For 8 films that contain nickel, we worked out the work function and density of states near the Fermi level. The method was PBE+D2, and the program was Quantum ESPRESSO. The table shows the values. The crystal structures were relaxed with PBEsol before these calculations.

```
crystal,crystal structure,film,work function (eV),DOS within 0.2 eV of the Fermi level (states/eV per atom)
Al4Ni(110),I4/m,17.3 Å,4.362,0.478
Ni3TeSe2(11-20),–,"10 Å, Te at the surface",4.518,0.519
Mn3Ni3Sn2(0001),–,"8 Å, Ni at the surface",4.583,0.756
NiTe(10-10),–,"14 Å, Te at the surface",4.597,0.614
GaNi3(111),Cu3Au type,8.1 Å,4.802,1.003
NiSi(100),Pnma,10.2 Å,4.825,0.432
NiSe(11-20),–,"10 Å, Se at the surface",4.928,0.521
Ni4Te3Se(10-10),–,"14 Å, Se at the surface",4.991,0.632
```

There is no clear trend between density of states near the Fermi level and work function in this set of crystals. Of all the crystals, Ni4Te3Se(10-10) has the largest work function (4.991 eV). Al4Ni(110) has the smallest work function (4.362 eV).